## Density, volume per atom and formation energy of crystals that contain germanium

The table lists the density, volume per atom and formation energy of 10 crystals that contain germanium, calculated with PBEsol in GPAW 26.7.0.

```
crystal,structure,density (g/cm³),volume per atom (Å³),formation energy (eV/atom)
SiGeSnPbO8,Pmmm,7.0,10.952,-1.591
ScTaGe2O8,I-4m2,6.1,11.278,-2.405
NiRuGe2,P2_1,9.6,13.255,-0.341
NiIrGe2,P2_1/c,11.5,14.282,-0.373
VGe2,P6_222,7.6,14.286,-0.278
NiPd2MoGe2,P-4m2,9.8,14.552,-0.187
SiGeSn2,C222,6.4,21.764,0.184
GeSnSe2,Cmc2_1,5.9,24.385,-0.321
Ga4GeSb2Te,Fmm2,5.5,27.519,-0.130
Ge4SnPb3,P-43m,7.0,30.638,0.206
```

The highest formation energy in the table belongs to Ge4SnPb3, 0.206 eV/atom, the lowest to ScTaGe2O8, −2.405 eV/atom. Crystals with a larger volume per atom mostly have a higher formation energy as well. Compare GeSnSe2 with NiPd2MoGe2: volume per atom 24.385 Å³ against 14.552 Å³, formation energy −0.321 eV/atom against −0.187 eV/atom. The volume per atom of GeSnSe2 is larger, and still its formation energy is lower.